## Films that contain silicon: mean nearest-neighbour distance, surface energy, work function and density of states near the Fermi level

We calculate the mean nearest-neighbour distance, surface energy, work function and density of states near the Fermi level of 8 films that contain silicon. We use r2SCAN and run the calculations in the unnamed code. The table below shows the results.

```
crystal,crystal structure,film,mean nearest-neighbour distance (Å),surface energy (J/m²),work function (eV),DOS within 0.2 eV of the Fermi level (states/eV per atom)
Y2Sc2Si3(11-20),P-6m2,9.4 Å,2.6597,1.1,3.66,0.708
TiSi(010),Cmmm,12.3 Å,2.6395,1.2,3.57,0.632
PtSi(001),Pnma,11.8 Å,2.3992,1.6,4.82,0.258
CaCo2Si2(100),I4/mmm,5.8 Å,2.3733,2.0,4.09,0.756
NiPtSi2(010),Pmc2_1,17.6 Å,2.3149,2.2,4.71,0.408
NiSi(001),P2_13,6.7 Å,2.2971,1.0,4.65,0.352
Si3C(11-20),R3m,8.2 Å,1.9886,1.0,4.85,0.208
MoSiC2(11-20),P3m1,4.7 Å,1.8598,2.0,4.61,0.407
```

The density of states near the Fermi level ranges from 0.208 states/eV per atom for Si3C(11-20) to 0.756 states/eV per atom for CaCo2Si2(100). The table shows a trend. The work function is usually smaller in crystals whose density of states near the Fermi level is higher. An exception is CaCo2Si2(100) against TiSi(010): CaCo2Si2(100) has the higher density of states near the Fermi level of the two (0.756 states/eV per atom against 0.632 states/eV per atom), yet its work function of 4.09 eV is larger than that of TiSi(010) (3.57 eV).